### Calculated net spin moment per atom and density of states near the Fermi level of films that contain iron

Calculations with LDA in FLEUR gave the net spin moment per atom and density of states near the Fermi level of 6 films that contain iron. The table below shows the results. Structure relaxation was done earlier, with PBEsol.

```
crystal	crystal structure	film	net moment per atom (μB)	DOS within 0.2 eV of the Fermi level (states/eV per atom)
FeCoRu(010)	–	8 Å, Ru at the surface	1.305	1.45
Fe3Pt(111)	Cu3Au type	8.5 Å	2.007	1.38
Fe3CoNi(001)	–	13 Å, Co at the surface	1.825	1.33
Fe3Ni2(001)	Immm	13.1 Å	1.710	1.15
LiFe6Ge4(0001)	R-3m	19.1 Å	0.852	0.78
FeB4(010)	Pnnm	13.2 Å	0.021	0.23
```

Among these crystals, the net spin moment per atom is largest for Fe3Pt(111) and smallest for FeB4(010). The values are 2.007 μB and 0.021 μB. Crystals with a larger net spin moment per atom mostly have a higher density of states near the Fermi level as well. Fe3CoNi(001) goes against this tendency when set beside FeCoRu(010). Its net spin moment per atom is larger (1.825 μB against 1.305 μB). Its density of states near the Fermi level is lower (1.33 states/eV per atom against 1.45 states/eV per atom).